Below are change in volume per atom and distance to the site's neighbours of 8 point defects in crystals that contain titanium. They come from SevenNet-0 calculations run in SevenNet 0.13.0.

| crystal | crystal structure | defect | change in volume (%) | mean distance to neighbours (Å) |
|---|---|---|---|---|
| TiGe2 | Fddd | 12.5% Hf | 1.278 | 2.87 |
| Ti6SiGe2 | P-62m | As-doped, cell of 54 atoms | 0.110 | 2.62 |
| TiO2 | I4/mmm | 6.25% Cl | 4.891 | 2.31 |
| HfTiC2 | C2/m | 25% Nb | 1.028 | 2.26 |
| HfTi4N5 | R-3m | O-doped, cell of 40 atoms | -0.168 | 2.22 |
| TiTa2CN2 | Pm | 25% B | 0.738 | 2.21 |
| HfTiPb2O6 | Pmm2 | V-doped, cell of 40 atoms | -0.199 | 1.97 |
| MgTiB4 | P6/mmm | 25% C | -4.569 | 1.70 |

For the distance to the site's neighbours, MgTiB4 with 25% C marks the low end of the table and TiGe2 with 12.5% Hf the high end. As a tendency, a larger change in volume per atom goes with a larger distance to the site's neighbours. The tendency does not hold for HfTiC2 with 25% Nb and As-doped Ti6SiGe2. HfTiC2 with 25% Nb has a larger change in volume per atom (1.028 % vs. 0.110 %). Its distance to the site's neighbours is nonetheless smaller (2.26 Å vs. 2.62 Å).